**Table of maximum atomic spin moment and density of states near the Fermi level for crystals that contain vanadium**

Each row of the table corresponds to one of 7 crystals that contain vanadium and gives its maximum atomic spin moment and density of states near the Fermi level. The values were calculated with LDA using SIESTA 5.4.2. The crystal structures used here had already been relaxed with PBE+D3(BJ) before these calculations were run.

| crystal | structure | max. spin moment of an atom (μB) | DOS within 0.2 eV of the Fermi level (states/eV per atom) |
|---|---|---|---|
| VAsCl | P3m1 | 0.0 | 0.7 |
| NbVS4 | Pm | 0.0 | 1.0 |
| VWTe2S2 | P-6m2 | 0.4 | 0.7 |
| VMoTe2S2 | P-6m2 | 0.4 | 0.7 |
| VBiS4 | P-6m2 | 0.6 | 0.8 |
| Hf2VS6 | C2/m | 0.9 | 0.5 |
| VBrO | Pmmn | 1.9 | 0.9 |

The density of states near the Fermi level is highest for NbVS4, with 1.0 states/eV per atom, and lowest for Hf2VS6, with 0.5 states/eV per atom. No clear trend connects the density of states near the Fermi level with the maximum atomic spin moment here.